In this section we turn to 7 point defects in crystals that contain indium, whose change in volume per atom and distance to the site's neighbours were calculated with PBE using Quantum ESPRESSO and are set out in the table below.

```
crystal    crystal structure                                        defect  change in volume (%)  mean distance to neighbours (Å)
InAs                   I-4m2  25% S, −1% biaxial strain in the (001) plane                 1.383                           2.6786
LaInO3                  Pnma                                       4.17% P                 3.463                           2.6474
In2AsP                   R3m                    Sn-doped, cell of 28 atoms                 0.813                           2.6446
InN                 wurtzite                                       5.56% C                 0.457                           2.1859
GaInO3                   R32                    Sn-doped, cell of 40 atoms                 1.032                           2.1293
ScAl2InN4               R-3m                                      12.5% Si                -0.707                           2.0178
Ga3In5N8                 P-4                    Ge-doped, cell of 32 atoms                 0.415                           1.9235
```

The distance to the site's neighbours and the change in volume per atom tend to go together: where the distance to the site's neighbours is larger, the change in volume per atom is mostly larger as well. The tendency does not hold everywhere. Compared with LaInO3 with 4.17% P, InAs with 25% S has the larger distance to the site's neighbours (2.6786 Å against 2.6474 Å) but a change in volume per atom that is smaller, 1.383 % against 3.463 %. LaInO3 with 4.17% P and Sn-doped In2AsP have nearly the same distance to the site's neighbours, 2.6474 Å and 2.6446 Å, but their changes in volume per atom differ clearly, at 3.463 % and 0.813 %.